Table of minimum direct gap, density and mean nearest-neighbour distance for crystals that contain zinc

For 8 crystals that contain zinc I calculated the minimum direct gap, density and mean nearest-neighbour distance with optB88-vdW+U, using VASP, and collected the results below.

| crystal | structure | minimum direct gap (eV) | density (g/cm³) | mean nearest-neighbour distance (Å) |
|---|---|---|---|---|
| Zn3TeS2 | P3m1 | 0.349 | 4.758 | 2.3815 |
| Zn2Cd2Te2SeS | P3m1 | 0.592 | 5.302 | 2.5217 |
| Zn3HgSeS3 | P3m1 | 0.853 | 5.434 | 2.3708 |
| Zn2Be2Te2SeS | P3m1 | 1.109 | 4.801 | 2.3842 |
| Zn2Pb2Te2SeS | P3m1 | 1.260 | 5.704 | 2.6026 |
| Zn3CdSeS3 | P3m1 | 1.546 | 4.632 | 2.3680 |
| InGaZnO4 | Imma | 1.827 | 6.427 | 2.0067 |
| MgZn3SeS3 | P3m1 | 1.957 | 3.917 | 2.3565 |

InGaZnO4 has the highest density in the table at 6.427 g/cm³, and MgZn3SeS3 the lowest at 3.917 g/cm³. Within this table, knowing the density doesn't help much in guessing the mean nearest-neighbour distance.